**Calculated ionisation energy, electron affinity and minimum direct gap of films with (10-10) faces**

The table below lists the ionisation energy, electron affinity and minimum direct gap of 7 films with (10-10) faces, as calculated with LDA in SIESTA 5.4.2. The crystal structures used here had previously been relaxed with r2SCAN.

```
crystal               crystal structure              film  ionisation energy (eV)  electron affinity (eV)  minimum direct gap (eV)
YAuO2(10-10)                   P6_3/mmc             9.2 Å                    5.57                     2.9                     2.75
SiGe(10-10)                    wurtzite  13.6 Å, H-capped                    4.40                     3.7                     0.71
GaSb(10-10)                    wurtzite             7.5 Å                    4.68                     4.1                     0.74
MgPb3S4(10-10)                     R-3m             3.5 Å                    4.45                     4.2                     0.30
MgZn2Cd3O6(10-10)                  P31m             5.1 Å                    5.95                     4.6                     1.39
Zn2CdHg3Se3S3(10-10)               P31m            18.5 Å                    5.56                     4.8                     0.78
InN(10-10)                     wurtzite            12.3 Å                    5.34                     5.0                     0.31
```

The data indicate that minimum direct gap and ionisation energy tend to increase together. A larger minimum direct gap is mostly accompanied by a higher ionisation energy. This does not hold for YAuO2(10-10) and MgZn2Cd3O6(10-10). The minimum direct gap is 2.75 eV for YAuO2(10-10) and 1.39 eV for MgZn2Cd3O6(10-10), whereas the ionisation energy is 5.57 eV for YAuO2(10-10) and 5.95 eV for MgZn2Cd3O6(10-10), so that the ionisation energy of YAuO2(10-10) is lower. The ionisation energy ranges from 4.40 eV for SiGe(10-10) to 5.95 eV for MgZn2Cd3O6(10-10).